The Young's modulus, minimum optical phonon frequency and Poisson's ratio of 9 crystals of four elements were computed in MACE at the MACE-MPA-0+D3(BJ) level and are listed here. Unlike the other columns, the mean atomic mass follows directly from the formula.

```
crystal     structure  mean atomic mass (u)  Young's modulus (GPa)  min. optical phonon at Γ (cm⁻¹)  Poisson's ratio
Cd3Hg3Se5S       P3m1                113.83                   29.4                             14.6            0.392
HfSnSe2S2          Pm                 86.54                   46.5                             55.4            0.269
RbLiNb2O6          R3                 37.42                   52.8                             83.5            0.266
Mg2Zn3HgS6       P3m1                 53.14                   59.3                             26.1            0.351
Al4InSb4P         I-4                 74.08                   66.8                             67.4            0.312
Si2SnCO8           C2                 26.24                   78.8                            118.7            0.221
HfTi2Pb3O9         Cm                 69.32                   82.0                             30.9            0.362
Mg4HfSiO8       F-43m                 30.84                  187.8                            145.1            0.301
LaTi2AgO6      P4/mmm                 43.85                  223.6                             55.4            0.315
```

The highest minimum optical phonon frequency in the table belongs to Mg4HfSiO8, at 145.1 cm⁻¹, and the lowest to Cd3Hg3Se5S, at 14.6 cm⁻¹. In most pairs, the crystal with the higher Poisson's ratio has the lower minimum optical phonon frequency.

Compare Mg4HfSiO8 with RbLiNb2O6: the Poisson's ratio is 0.301 against 0.266, while the minimum optical phonon frequency is 145.1 cm⁻¹ against 83.5 cm⁻¹, so Mg4HfSiO8 has the higher minimum optical phonon frequency despite the higher Poisson's ratio. For the rest of the table the mean minimum optical phonon frequency is 83.5 cm⁻¹, compared with 32.0 cm⁻¹ for the 3 crystals that contain sulfur.